### Point defects in crystals that contain molybdenum compared by distance to the site's neighbours and change in volume per atom

We calculate the distance to the site's neighbours and change in volume per atom of 11 point defects in crystals that contain molybdenum with PET-OMat-S in UPET and collect the values in the table below.

| crystal | crystal structure | defect | mean distance to neighbours (Å) | change in volume (%) |
|---|---|---|---|---|
| Ca2WMoO8 | I-4 | Y-doped, cell of 24 atoms | 2.3922 | -4.553 |
| CaCdMo2O8 | I-4 | V-doped, cell of 24 atoms | 1.7595 | -1.257 |
| Al10WMo | P312 | Fe-doped, cell of 48 atoms | 2.7383 | -0.561 |
| HfMo2 | cubic Laves | Nb-doped, cell of 24 atoms | 3.1575 | -0.524 |
| Cr3MoO8 | Pm | 12.5% N | 1.9538 | 0.597 |
| WMoO6 | Amm2 | Nb-doped, cell of 32 atoms | 1.9208 | 0.832 |
| TaNbMoP3 | R3 | As-doped, cell of 24 atoms | 2.5751 | 0.914 |
| HfMoN2 | P-6m2 | 25% C | 2.2100 | 1.099 |
| TaMo3N4 | P-6m2 | 25% C | 2.2032 | 1.313 |
| CrMo3N4 | P-6m2 | In-doped, cell of 32 atoms | 2.3337 | 1.906 |
| Mo | bcc | 6.25% Sr | 2.8441 | 3.757 |

The change in volume per atom peaks at 3.757 % for Mo with 6.25% Sr and bottoms out at -4.553 % for Y-doped Ca2WMoO8. Sorting by the distance to the site's neighbours leaves the change in volume per atom without any clear pattern. The 3 crystals that contain tungsten have a mean change in volume per atom of -1.427 %, the others one of 0.976 %.